# Calculated minimum direct gaps for crystals that contain bromine

The values in this table were calculated, not taken from elsewhere: minimum direct gaps for 15 crystals that contain bromine, from G0W0@LDA runs in ABINIT 10.8.3. The structures were not relaxed in these runs, as that had already been done with r2SCAN. The mean atomic mass was not a result of the calculations but followed from the formula.

| crystal | structure | minimum direct gap (eV) | mean atomic mass (u) |
|---|---|---|---|
| CsPbI2Br | P4/mmm | 2.266 | 135 |
| RbBr | CsCl type | 6.502 | 83 |
| RbBr | rock salt | 6.681 | 83 |
| LiBrO3 | R3m | 6.434 | 27 |
| CsPbBr2Cl | P4/mmm | 2.765 | 107 |
| CsCaBr3 | cubic perovskite | 6.683 | 83 |
| CsSnI2Br | P4/mmm | 0.949 | 117 |
| KBr | rock salt | 6.943 | 60 |
| CaTlBr3 | cubic perovskite | 5.518 | 97 |
| CsSnBr3 | cubic perovskite | 1.151 | 98 |
| LiBr | rock salt | 7.221 | 43 |
| CaBr2 | rutile | 6.608 | 67 |
| AgBr | rock salt | 3.728 | 94 |
| CaLiBr3 | cubic perovskite | 5.318 | 57 |
| KBr | CsCl type | 6.605 | 60 |

- Of all the crystals in the table, LiBr came out with the largest minimum direct gap, 7.221 eV, while CsSnI2Br came out with the smallest minimum direct gap, 0.949 eV.
- The mean atomic mass and the minimum direct gap tended to move in opposite directions: where the mean atomic mass was higher, the minimum direct gap was mostly smaller.
- One exception was RbBr (rock salt): its mean atomic mass was higher than that of CaLiBr3 (83 u against 57 u), yet its minimum direct gap was larger (6.681 eV against 5.318 eV).
- With almost equal mean atomic mass, 97 u for CaTlBr3 and 98 u for CsSnBr3, the two still differed clearly in minimum direct gap, 5.518 eV against 1.151 eV.